### Point defects in crystals that contain gallium, gap between filled and empty levels and defect formation energy from calculation

We report calculated gap between filled and empty levels and defect formation energy for 11 point defects in crystals that contain gallium. Calculations used PBE in Quantum ESPRESSO.

<table>
<tr><th>crystal</th><th>crystal structure</th><th>defect</th><th>gap between filled and empty levels (eV)</th><th>defect formation energy (eV)</th></tr>
<tr><td>AlGaIn2P4</td><td>Pmm2</td><td>In-on-Ga antisite, cell of 32 atoms</td><td>1.21</td><td>0.343</td></tr>
<tr><td>AlGa3P4</td><td>Pmm2</td><td>P-on-Ga antisite (site 2 of 2), cell of 32 atoms</td><td>0.31</td><td>2.732</td></tr>
<tr><td>InGaZnO4</td><td>R3m</td><td>O vacancy (next to 1 Ga and 3 In), cell of 27 atoms</td><td>0.31</td><td>4.034</td></tr>
<tr><td>Sc2AlGaN4</td><td>P4/mmm</td><td>Al-on-Ga antisite, cell of 32 atoms</td><td>0.38</td><td>-2.012</td></tr>
<tr><td>Y3GaN4</td><td>P3m1</td><td>N vacancy (site 3 of 4), cell of 31 atoms</td><td>0.00</td><td>1.250</td></tr>
<tr><td>AlGa3As2P2</td><td>R3m</td><td>P vacancy (site 2 of 2), cell of 31 atoms</td><td>0.00</td><td>3.029</td></tr>
<tr><td>YGaIn2O6</td><td>R3</td><td>Ga-on-Y antisite, cell of 40 atoms</td><td>1.70</td><td>4.887</td></tr>
<tr><td>Al5GaP6</td><td>C222</td><td>P vacancy (next to 3 Al and 1 Ga), cell of 23 atoms</td><td>0.00</td><td>3.896</td></tr>
<tr><td>GaP</td><td>R-3m</td><td>P-on-Ga antisite, cell of 28 atoms</td><td>0.17</td><td>2.737</td></tr>
<tr><td>GaIn3As4</td><td>P-43m</td><td>As-on-Ga antisite, cell of 32 atoms</td><td>0.35</td><td>1.651</td></tr>
<tr><td>Ga2In3Sb2As3</td><td>R3m</td><td>H interstitial, cell of 31 atoms</td><td>0.00</td><td>0.806</td></tr>
</table>

The 5 crystals that contain indium have a mean gap between filled and empty levels of 0.71 eV, against 0.14 eV for the remainder. Within this table, gap between filled and empty levels does not follow defect formation energy in any evident way. Defects are treated in the neutral charge state. Formation energies are given relative to the pure elements as reservoirs.